Calculated with r2SCAN+D3(BJ) in GPAW 26.7.0, the effective electron mass, formation energy, minimum direct gap and mean nearest-neighbour distance of 10 crystals that contain chlorine are collected in the table below.

| crystal | structure | electron mass (mₑ) | formation energy (eV/atom) | minimum direct gap (eV) | mean nearest-neighbour distance (Å) |
|---|---|---|---|---|---|
| CuBiSCl2 | Cmcm | 0.457 | −0.7857 | 0.8 | 2.55 |
| BeCl2 | Ibam | 0.614 | −1.6506 | 7.2 | 2.03 |
| AgBiSCl2 | Cmcm | 0.383 | −0.8093 | 1.3 | 2.64 |
| Cs2SnI4BrCl | I4mm | 0.305 | −1.4681 | 0.7 | 3.01 |
| Ca2H2BrCl | P4mm | 0.676 | −1.7293 | 4.4 | 2.51 |
| LiBiSCl2 | Cmcm | 0.413 | −1.3270 | 2.8 | 2.54 |
| BiTeCl | P6_3mc | 0.216 | −0.7046 | 1.5 | 2.98 |
| BiClO | P4/nmm | 0.361 | −1.4662 | 3.5 | 2.56 |
| InCuCl4 | C2/m | 0.553 | −1.1008 | 0.9 | 2.51 |
| Hg3Bi2S2Cl8 | C2/m | 1.418 | −0.9509 | 3.5 | 2.59 |

At 1.418 mₑ, the effective electron mass of Hg3Bi2S2Cl8 is the largest in the set, and at 0.216 mₑ, that of BiTeCl is the smallest. As the effective electron mass increases, the mean nearest-neighbour distance mostly decreases. Hg3Bi2S2Cl8 and LiBiSCl2 run against this tendency: Hg3Bi2S2Cl8 has the larger effective electron mass (1.418 mₑ against 0.413 mₑ), yet its mean nearest-neighbour distance is larger, 2.59 Å against 2.54 Å.